# Exercise: volume per atom and shear modulus across crystals that contain aluminium

The table below lists the calculated volume per atom and shear modulus of 12 crystals that contain aluminium, obtained with MACE-MPA-0 in MACE 0.3.16.

| crystal | structure | volume per atom (Å³) | shear modulus (GPa) |
|---|---|---|---|
| Al3SbAs2 | P3m1 | 25.24 | 29.27 |
| Al4As3P | Pmm2 | 22.66 | 37.54 |
| ZnAl6In3 | P1 | 20.36 | 8.76 |
| Zr6AlGaCo | P-6 | 19.89 | 45.42 |
| TaAl12 | Im-3 | 16.83 | 38.81 |
| Al3CuAg | R3m | 15.73 | 28.85 |
| ScAlGaIn3N6 | Cm | 14.07 | 56.61 |
| Al2CoPt2 | Imm2 | 14.05 | 70.06 |
| TiAlCoPt | Pmmm | 13.85 | 62.95 |
| Al2CoAg | P4/mmm | 13.80 | 52.48 |
| Al6Co2NiCuAg2 | Pmm2 | 13.54 | 40.52 |
| Sc6TiAlN8 | Fm-3m | 10.86 | 164.01 |

Volume per atom and shear modulus tend to move in opposite directions here, a larger volume per atom mostly coming with a lower shear modulus. ScAlGaIn3N6 runs against this trend. Its volume per atom is larger than that of Al6Co2NiCuAg2 (14.07 Å³ against 13.54 Å³), yet its shear modulus is higher (56.61 GPa against 40.52 GPa).

Another exception appears with Al3SbAs2 and ZnAl6In3: Al3SbAs2 has the larger volume per atom (25.24 Å³ against 20.36 Å³), yet its shear modulus is higher than that of ZnAl6In3 (29.27 GPa against 8.76 GPa). Reading down the column, Sc6TiAlN8 has the highest shear modulus, 164.01 GPa, and ZnAl6In3 the lowest, 8.76 GPa.